Calculated elastic constant C11, density and longitudinal speed of sound of crystals of space group P4/mmm that contain oxygen

The following table summarizes the elastic constant C11, density and longitudinal speed of sound calculated for 9 crystals of space group P4/mmm that contain oxygen, where every calculation used PBE in VASP.

| crystal | C11 (GPa) | density (g/cm³) | longitudinal speed of sound (km/s) |
|---|---|---|---|
| LiLaTi2O6 | 321.4 | 4.74 | 7.8 |
| Mg2ZrHfO6 | 255.6 | 5.04 | 7.2 |
| NaLaZr2O6 | 291.5 | 5.17 | 7.1 |
| Ca2TaAlO6 | 375.5 | 5.37 | 7.6 |
| SrCaSn2O6 | 281.3 | 5.60 | 6.8 |
| Sr2ZrPbO6 | 224.9 | 6.27 | 6.0 |
| TiPbSO2 | 266.8 | 6.74 | 5.5 |
| ZrTiPb2O6 | 275.6 | 7.90 | 5.9 |
| TaAlPb2O6 | 326.6 | 9.49 | 5.7 |

The density ranges from 4.74 g/cm³ for LiLaTi2O6 to 9.49 g/cm³ for TaAlPb2O6. A lower density is mostly found in crystals whose longitudinal speed of sound is higher. For Ca2TaAlO6 and Mg2ZrHfO6 the tendency does not hold. With 7.6 km/s, the longitudinal speed of sound of Ca2TaAlO6 is higher than the 7.2 km/s of Mg2ZrHfO6, yet its density, 5.37 g/cm³, is higher than 5.04 g/cm³. For the 4 crystals that contain lead, the mean density amounts to 7.60 g/cm³, whereas the other crystals have a mean of 5.18 g/cm³.

It is usual for PBE to give slightly larger volumes than measured, and therefore slightly lower densities.